Computed Poisson's ratio, longitudinal speed of sound, transverse speed of sound and minimum optical phonon frequency of crystals that contain bismuth

Below are Poisson's ratio, longitudinal speed of sound, transverse speed of sound and minimum optical phonon frequency of 7 crystals that contain bismuth. They come from SevenNet-0 calculations run in SevenNet.

| crystal | structure | Poisson's ratio | longitudinal speed of sound (km/s) | transverse speed of sound (km/s) | min. optical phonon at Γ (cm⁻¹) |
|---|---|---|---|---|---|
| NiBi2 | C2/m | 0.4140 | 2.4 | 0.9 | 40.3 |
| GaBiO3 | P6_3/mmc | 0.3657 | 5.0 | 2.3 | 52.0 |
| SrCaBi | I4/mmm | 0.3238 | 2.7 | 1.4 | 34.8 |
| Ba2SrCaAg4Bi4 | C2/m | 0.3236 | 2.6 | 1.3 | 29.0 |
| ScAlInBiO6 | R3 | 0.3078 | 5.6 | 3.0 | 77.0 |
| NaBiO3 | R3c | 0.2680 | 4.7 | 2.7 | 134.0 |
| TaBi2SbO8 | Cm | 0.2511 | 4.2 | 2.4 | 35.2 |

The longitudinal speed of sound and the transverse speed of sound tend to rise together. The tendency does not hold for GaBiO3 and NaBiO3. GaBiO3 has a higher longitudinal speed of sound (5.0 km/s vs. 4.7 km/s). Its transverse speed of sound is nonetheless lower (2.3 km/s vs. 2.7 km/s). The transverse speed of sound ranges from 0.9 km/s for NiBi2 to 3.0 km/s for ScAlInBiO6. The 4 crystals that contain oxygen have a mean transverse speed of sound of 2.6 km/s. The others average 1.2 km/s.